Calculations with SevenNet-l3i5, carried out in SevenNet, provide the substitution energy, change in volume per atom and distance to the site's neighbours of the 10 point defects in crystals that contain nitrogen listed in the table below.

```
crystal   crystal structure                                                                 defect  substitution energy (eV)  change in volume (%)  mean distance to neighbours (Å)
InN                wurtzite                                              C-doped, cell of 36 atoms                      2.20                   0.3                           2.1597
Hf3N4                 I-43d                                             Cr-doped, cell of 28 atoms                      3.97                   2.5                           2.3002
Zr3C2N                P-31m                                              S-doped, cell of 36 atoms                     -1.41                   1.6                           2.4922
YScAlN3                P3m1                                              O-doped, cell of 24 atoms                     -2.61                   0.4                           2.2896
Zr2Hf3N5               R-3m                                              O-doped, cell of 30 atoms                     -1.12                   0.2                           2.3215
GaN                  Cmc2_1  Mg-doped, +1.2% biaxial strain in the (11-20) plane, cell of 32 atoms                      0.10                   0.8                           2.0606
Sc3In2N5               C2/m                                              C-doped, cell of 30 atoms                      2.35                   0.4                           2.3011
YScInN3                I4mm                                             Ti-doped, cell of 30 atoms                      0.85                  -0.5                           2.2226
Hf4InN3            P6_3/mmc                                              O-doped, cell of 48 atoms                     -1.10                   0.3                           2.2740
GaNO4                   I-4                                             Ge-doped, cell of 24 atoms                     -0.27                   4.5                           1.8113
```

No clear connection between the substitution energy and the distance to the site's neighbours can be discerned in these data. The highest substitution energy in the table belongs to Cr-doped Hf3N4, at 3.97 eV, while the lowest is that of O-doped YScAlN3, at -2.61 eV. All defects are neutral, and their energies refer to the exchange of atoms with the pure elements.